The following table gives the surface energy and minimum direct gap of 13 films with (11-20) faces, as calculated in VASP 6.6.1 with PBEsol.

| crystal | crystal structure | film | surface energy (J/m²) | minimum direct gap (eV) |
|---|---|---|---|---|
| GaCuSeS(11-20) | P3m1 | 7.7 Å | 0.20 | 0.7 |
| Tl3AsSe3(11-20) | R3m | 4.9 Å | 0.24 | 1.7 |
| Cs2HF(11-20) | R-3m | 6.5 Å | 0.25 | 2.4 |
| KBiS2(11-20) | R-3m | 8.2 Å | 0.36 | 2.1 |
| AlGaIn2Sb4(11-20) | P3m1 | 11.2 Å | 0.41 | 0.9 |
| CsInO2(11-20) | P6_3/mmc | 6.8 Å | 0.41 | 2.1 |
| NaS(11-20) | P6_3/mmc | 6.7 Å | 0.44 | 1.3 |
| Ba2SO(11-20) | R-3m | 8.3 Å | 0.44 | 2.3 |
| MgZn2CdS4(11-20) | R3m | 5.9 Å | 0.49 | 2.4 |
| Al2PN(11-20) | R3m | 8.7 Å | 0.53 | 0.9 |
| Al5As3P2(11-20) | R3m | 4.0 Å | 0.71 | 2.1 |
| ZrZnO3(11-20) | R3c | 7.9 Å | 1.22 | 3.2 |
| SiC3(11-20) | R3m | 5.6 Å | 1.40 | 0.5 |

Of the crystals in the table, ZrZnO3(11-20) has the largest minimum direct gap, at 3.2 eV, and SiC3(11-20) has the smallest, at 0.5 eV. No consistent pattern links the minimum direct gap to the surface energy here. The 3 crystals that contain oxygen have a mean minimum direct gap of 2.5 eV. For the others, the mean is 1.5 eV.